# Results for crystals that contain scandium: density of states near the Fermi level, volume per atom and density

This page collects calculated density of states near the Fermi level, volume per atom and density for 9 crystals that contain scandium. The calculations used RPBE as implemented in SIESTA. Unlike the other columns, the mean atomic mass needs no calculation and follows from the formula.

| crystal | structure | mean atomic mass (u) | DOS within 0.2 eV of the Fermi level (states/eV per atom) | volume per atom (Å³) | density (g/cm³) |
|---|---|---|---|---|---|
| La3ScN | Pm-3m | 95.14 | 1.186 | 28.7 | 5.508 |
| ScCd | CsCl type | 78.68 | 1.079 | 22.8 | 5.720 |
| ScAg | CsCl type | 76.41 | 0.875 | 20.9 | 6.068 |
| Sc6BiSb | P-6m2 | 75.06 | 1.386 | 24.0 | 5.184 |
| ScCu | CsCl type | 54.25 | 0.723 | 17.6 | 5.105 |
| Ca2ScAuO4 | P4/mmm | 48.26 | 0.271 | 14.7 | 5.442 |
| ScSi | Cmcm | 36.52 | 0.534 | 18.5 | 3.279 |
| ScAl | CsCl type | 35.97 | 0.428 | 19.7 | 3.029 |
| ScB2 | P6/mmm | 22.19 | 0.308 | 10.2 | 3.620 |

Sorting by volume per atom roughly sorts by density of states near the Fermi level too: a larger volume per atom mostly goes with a higher density of states near the Fermi level. ScAl goes against this tendency. Its volume per atom is larger than that of ScCu (19.7 Å³ against 17.6 Å³), yet its density of states near the Fermi level is lower (0.428 states/eV per atom against 0.723 states/eV per atom). At the two ends of the density of states near the Fermi level range are Sc6BiSb, with 1.386 states/eV per atom, and Ca2ScAuO4, with 0.271 states/eV per atom.